## Crystals of four elements and their calculated formation energy and density

The table below contains 16 crystals of four elements, together with their formation energy and density as calculated in the unnamed plane-wave code with PBEsol.

| crystal | formation energy (eV/atom) | density (g/cm³) |
|---|---|---|
| LuScAl4O8 (C2/m) | −2.8754 | 4.95 |
| BaMg2Hg3O6 (C2/m) | −1.5623 | 7.69 |
| AlRuBi2O6 (P4/mmm) | −1.4176 | 9.37 |
| HfTa2Nb2N5 (I4mm) | −1.2876 | 12.34 |
| PdPt5Si5Ge (Pmm2) | −0.6163 | 12.34 |
| Cr2W3MoN6 (R3) | −0.5059 | 12.43 |
| Ac4MgHgGe2 (R-3m) | −0.4282 | 8.83 |
| Ni3Pt5Si8Ge8 (I4/mmm) | −0.3856 | 8.50 |
| GeSnTeSe (R3m) | −0.2625 | 6.27 |
| InFe4AuSe8 (F-43m) | −0.2334 | 7.20 |
| Ge4TeSe2S5 (Cm) | −0.1885 | 4.86 |
| Cd4AuPd3Pb4 (C222) | −0.1797 | 11.52 |
| ZnNi2HgSb4 (P-3m1) | −0.1193 | 8.79 |
| SiGe2PbN4 (I-4) | −0.0149 | 6.79 |
| CoCuAg4Sn2 (Pm) | 0.0985 | 9.91 |
| Co2CuAg3Sn2 (Amm2) | 0.1774 | 9.85 |

Within this table, the formation energy and the density appear to be unrelated.